Using the unnamed code at the PBEsol level, we calculated the volume per atom and density of 8 crystals of space group I4/mmm. The results are tabulated below.

```
crystal,volume per atom (Å³),density (g/cm³)
Hf4N3,13.0,13.8
CsN2,24.8,3.6
CrN,8.4,6.5
Al7Pt,15.5,5.2
Ta2NbCo2Cu,13.9,12.6
Ca3Cu2Cl2O4,14.0,4.1
Li3Bi,18.4,5.2
Ta3NbC2N2,10.7,13.3
```

Of the crystals listed, CsN2 has the largest volume per atom (24.8 Å³) and CrN the smallest (8.4 Å³). The density and the volume per atom broadly move in opposite directions: crystals with a higher density mostly show a smaller volume per atom. Hf4N3 and CrN go against this tendency. Hf4N3 has the higher density (13.8 g/cm³ against 6.5 g/cm³), yet its volume per atom is larger (13.0 Å³ against 8.4 Å³). CrN packs its atoms more tightly, yet Hf4N3 is the denser crystal. This comes from the heavier atoms of Hf4N3, which average 108.0 u against 33.0 u.

These results say nothing about whether every crystal listed can actually be made. Some are known only as calculated structures.